Calculated minimum direct gap, effective electron mass and effective hole mass of crystals that contain phosphorus

The table below gives the minimum direct gap, effective electron mass and effective hole mass of 8 crystals that contain phosphorus. I calculated all values with PBE+D3(BJ) in PySCF 2.15.1. The geometry of each crystal comes from a prior relaxation with PBEsol.

| crystal | structure | minimum direct gap (eV) | electron mass (mₑ) | hole mass (mₑ) |
|---|---|---|---|---|
| GaP | wurtzite | 1.4 | 0.181 | 0.258 |
| Al4SbAs2P | R3m | 0.8 | 0.347 | 0.267 |
| InP | zinc blende | 0.6 | 0.049 | 0.120 |
| BP | wurtzite | 2.8 | 0.340 | 0.369 |
| In4AsP3 | Cm | 0.3 | 0.030 | 0.074 |
| Al2AsP | R3m | 2.2 | 0.315 | 0.283 |
| AlP | wurtzite | 2.5 | 0.316 | 0.444 |
| InP | wurtzite | 0.7 | 0.058 | 0.155 |

The effective hole mass ranges from 0.074 mₑ for In4AsP3 to 0.444 mₑ for AlP. Where one crystal has a larger minimum direct gap than another, its effective hole mass is in most cases larger too. The tendency does not hold for GaP and Al4SbAs2P. The minimum direct gap is 1.4 eV for GaP and 0.8 eV for Al4SbAs2P, so it is larger for GaP, whereas the effective hole mass of GaP (0.258 mₑ) is smaller than that of Al4SbAs2P (0.267 mₑ).